This table covers 6 crystals that contain aluminium. The columns give minimum direct gaps, calculated with LAK in VASP. These calculations start from structures relaxed with another method, r2SCAN+rVV10. Unlike the other values, the mean atomic mass is fixed by the formula.

```
crystal            mean atomic mass (u)  minimum direct gap (eV)
AlGa2N3 (Fmm2)                       35                    2.587
AlB2N3 (Fmm2)                        15                    4.393
AlBN2 (P3m1)                         16                    2.647
AlBN2 (P-6m2)                        16                    3.049
Al2B4As3N3 (Amm2)                    30                    1.483
Al2B4P3N3 (Amm2)                     19                    1.679
```

A larger minimum direct gap mostly goes with a lower mean atomic mass. AlGa2N3 does not follow this. Its minimum direct gap is larger than that of Al2B4As3N3, 2.587 eV against 1.483 eV. Yet its mean atomic mass is higher: 35 u against 30 u. The minimum direct gap is largest for AlB2N3 (4.393 eV) and smallest for Al2B4As3N3 (1.483 eV).